## Densities of states near the Fermi level of crystals of four elements

The following table contains densities of states near the Fermi level for 8 crystals of four elements. The values were calculated with VASP at the v2-sregTM level. Structural relaxation was carried out in advance with r2SCAN. The mean atomic mass given in the table is derived from the formula, not from the calculations.

\begin{tabular}{lrr}
\hline
crystal & DOS within 0.2 eV of the Fermi level (states/eV per atom) & mean atomic mass (u) \\
\hline
SrZrPI (R3m) & 0.415 & 84.18 \\
BaTa2PbO6 (P4/mmm) & 0.341 & 80.24 \\
Ga3BSb3N (Cm) & 0.232 & 74.91 \\
GaBSbAs (Pmm2) & 0.036 & 69.30 \\
AlGa3As3N (P3m1) & 0.066 & 59.37 \\
Zr4AlSiN2 (P-6m2) & 0.395 & 56.00 \\
TiCoSiGe (Pmn2\_1) & 0.538 & 51.88 \\
Zr2Ti2CN3 (R3m) & 0.353 & 41.53 \\
\hline
\end{tabular}

Among the crystals listed, TiCoSiGe has the highest density of states near the Fermi level, at 0.538 states/eV per atom, and GaBSbAs the lowest, at 0.036 states/eV per atom. The values in the table give no indication of a clear link between the mean atomic mass and the density of states near the Fermi level. The 3 crystals that contain gallium have a mean density of states near the Fermi level of 0.111 states/eV per atom, the others one of 0.408 states/eV per atom.